### Films with (110) faces that contain molybdenum: surface energy and work function

Shown below are 8 films with (110) faces that contain molybdenum with their surface energy and work function. All values were calculated with PBEsol using GPAW.

| crystal | crystal structure | film | surface energy (J/m²) | work function (eV) |
|---|---|---|---|---|
| IrMoO5(110) | Amm2 | 6.8 Å | 1.132 | 6.4 |
| TaCo2Mo(110) | Pmmm | 6.5 Å | 2.831 | 4.9 |
| TaWMo2(110) | Heusler | 9.0 Å | 3.202 | 4.7 |
| NiMo(110) | P4/mmm | 11.1 Å | 2.839 | 4.4 |
| WMo(110) | Cmme | 5.1 Å | 3.461 | 4.3 |
| WMoN(110) | I4_1md | 6.0 Å | 3.065 | 4.3 |
| Ti2AlMo(110) | Heusler | 4.4 Å | 2.283 | 4.3 |
| TiMoSi2(110) | P2_1/m | 9.2 Å | 2.218 | 3.8 |

In this table, the work function and the surface energy show no clear relation to each other. The work function ranges from 3.8 eV for TiMoSi2(110) to 6.4 eV for IrMoO5(110).